**Volume per atom and density computed for crystals of space group P6/mmm**

For 16 crystals of space group P6/mmm, the volume per atom and density given below were obtained from PBE calculations performed with the unnamed code. The mean atomic mass is not a calculated quantity but follows directly from the chemical formula. The densities given here may be slightly low, since PBE usually gives volumes somewhat larger than measured.

```
crystal   volume per atom (Å³)  mean atomic mass (u)  density (g/cm³)
Be2Cl                     16.9                  17.8             1.75
CsH6                      25.7                  19.9             1.28
Si3C                      12.8                  24.1             3.11
Al3Si2B                   17.4                  24.7             2.35
BeS4                      22.1                  27.5             2.07
Mg5ZrN2                   19.5                  30.1             2.57
Zn3O4                     11.8                  37.2             5.24
Sc2HfO3                   12.2                  52.7             7.17
Zn2SnN                    21.2                  65.9             5.15
K3Zn2Bi                   38.8                  76.2             3.26
Mo2Se5                    37.6                  83.8             3.70
Hf3S5                     21.6                  87.0             6.70
ZnCd2Se3                  36.1                  87.9             4.04
RbGe2Sb3                  30.8                  99.3             5.36
KCd2Os3                   19.8                 139.1            11.65
Re                        15.2                 186.2            20.34
```

Crystals with a higher mean atomic mass tend to have a higher density as well. An exception is ZnCd2Se3: its mean atomic mass (87.9 u) is higher than that of Sc2HfO3 (52.7 u), yet its density (4.04 g/cm³) is lower than that of Sc2HfO3 (7.17 g/cm³). Heavier atoms would by themselves raise the density of ZnCd2Se3. However, its volume per atom of 36.1 Å³, compared with 12.2 Å³ for Sc2HfO3, more than compensates, and as density is the mean atomic mass divided by the volume per atom, ZnCd2Se3 ends up the less dense crystal. A further exception is found for K3Zn2Bi and Zn3O4. Although K3Zn2Bi has the higher mean atomic mass (76.2 u against 37.2 u), its density is lower than that of Zn3O4 (3.26 g/cm³ against 5.24 g/cm³). The lower density of K3Zn2Bi relative to Zn3O4, despite its heavier atoms, follows from its larger volume per atom: 38.8 Å³ for K3Zn2Bi and 11.8 Å³ for Zn3O4. Density being the ratio of mean atomic mass to volume per atom, no further explanation is needed.